# A table of Debye temperature, longitudinal speed of sound and volume per atom for crystals of three elements

Here we look at 7 crystals of three elements. Their Debye temperature, longitudinal speed of sound and volume per atom, given in the table, come from calculations with PET-MAD-S 1.6 carried out in UPET 0.3.1.

| crystal | structure | elastic Debye temperature (K) | longitudinal speed of sound (km/s) | volume per atom (Å³) |
|---|---|---|---|---|
| Si4PbC5 | I-4 | 757 | 8.5 | 11.7 |
| BaSbH | R3m | 192 | 3.2 | 30.3 |
| Cu3AgBr4 | P-43m | 129 | 3.2 | 24.3 |
| CsSbSe2 | P2/c | 94 | 2.0 | 40.0 |
| Ti2VC3 | Immm | 868 | 9.4 | 9.8 |
| ZrHfSi2 | Pmn2_1 | 432 | 5.7 | 17.3 |
| Mg8SiGe3 | Pm-3m | 479 | 6.4 | 21.4 |

The volume per atom is largest for CsSbSe2, at 40.0 Å³, and smallest for Ti2VC3, at 9.8 Å³. The longitudinal speed of sound and the volume per atom tend to move in opposite directions: where the longitudinal speed of sound is higher, the volume per atom is usually smaller. Mg8SiGe3 and ZrHfSi2 go against this tendency. Mg8SiGe3 has the higher longitudinal speed of sound (6.4 km/s against 5.7 km/s), yet its volume per atom is larger: 21.4 Å³ against 17.3 Å³. For the 3 crystals that contain silicon, the volume per atom averages 16.8 Å³, whereas the remaining crystals have a mean of 26.1 Å³.